For 18 crystals of space group Amm2 that contain tin, the table gives the mean nearest-neighbour distance and band gap as calculated in the unnamed code at the r2SCAN level.

| crystal | mean nearest-neighbour distance (Å) | band gap (eV) |
|---|---|---|
| Si5Sn | 2.385 | 0.00 |
| In4SiSnO10 | 1.966 | 1.90 |
| Au4SnPbP4 | 2.389 | 0.00 |
| NbSn2BiO6 | 2.028 | 2.78 |
| Ga4SiSnO10 | 1.864 | 3.04 |
| SnPN3 | 1.721 | 1.91 |
| SrTi2SnO6 | 1.969 | 1.98 |
| BaCaSn2O6 | 2.149 | 1.96 |
| Cu3Au3Sn2 | 2.650 | 0.00 |
| Cu2AuSn | 2.672 | 0.00 |
| MgSiSnO5 | 1.862 | 3.08 |
| Th3Co3SnPb2 | 2.803 | 0.00 |
| Al4SiSnO10 | 1.822 | 4.48 |
| Si7Sn | 2.383 | 0.38 |
| GaCu4Ag2Sn | 2.599 | 0.00 |
| SnP2H5CI3 | 1.847 | 1.32 |
| Ag3Sn4 | 2.973 | 0.00 |
| GaCuAg5Sn | 2.839 | 0.00 |

Compared pair by pair, the crystal whose band gap is larger usually has the smaller mean nearest-neighbour distance. NbSn2BiO6 and SnP2H5CI3 go against this tendency. NbSn2BiO6 has the larger band gap (2.78 eV against 1.32 eV), yet its mean nearest-neighbour distance is larger: 2.028 Å against 1.847 Å. The 7 crystals that contain oxygen have a mean band gap of 2.75 eV, the others a mean of 0.33 eV.